Bulk modulus and minimum optical phonon frequency of crystals of space group P2/m

This table contains calculated values of bulk modulus and minimum optical phonon frequency for 9 crystals of space group P2/m. All calculations were done in SevenNet 0.13.0 using SevenNet-l3i5.

| crystal | bulk modulus (GPa) | min. optical phonon at Γ (cm⁻¹) |
|---|---|---|
| LaLuF6 | 80.61 | −72 |
| Ni2PtSi4Ge | 140.87 | 35 |
| Ti6P5C | 142.91 | 66 |
| CoNi2IrSi8 | 150.76 | 59 |
| HfTiMo2 | 163.36 | 88 |
| Hf2TiTaO8 | 184.75 | 72 |
| Al4Co3Ni2Ru3 | 201.36 | 75 |
| TiRu3O8 | 234.05 | 64 |
| HfTiTa2N4 | 291.74 | −87 |

Comparing the bulk modulus with the minimum optical phonon frequency for these crystals gives no clear relation. The highest minimum optical phonon frequency in the table is that of HfTiMo2, 88 cm⁻¹, and the lowest is that of HfTiTa2N4, −87 cm⁻¹.

Negative entries in the phonon table represent imaginary frequencies, which show that the structure is not stable in the form given.